This table holds calculated values for 9 crystals of three elements. It gives their formation energy and net spin moment per atom. PBE in VASP 6.6.1 was used.

```
crystal,formation energy (eV/atom),net moment per atom (μB)
CaNi2O4 (Cmcm),-1.384,0.3
Zr4Co4Si7 (I4/mmm),-0.830,0.0
Ba2Co3P4 (Ibam),-0.787,0.0
Zr9V4Rh (P6_3/mmc),-0.084,0.0
TiCr2Ge6 (C222),-0.067,0.2
NiCu2Pt (Pmm2),-0.059,0.1
Y3Cr6Si2 (I-42m),-0.021,0.0
Sc3Zr2Co (P6_3/mmc),0.000,0.0
Fe9Cu3C5 (P-62m),0.249,0.7
```

The largest value of the formation energy is 0.249 eV/atom, for Fe9Cu3C5. The smallest is −1.384 eV/atom, for CaNi2O4. In this table, the formation energy does not follow the net spin moment per atom in any clear way.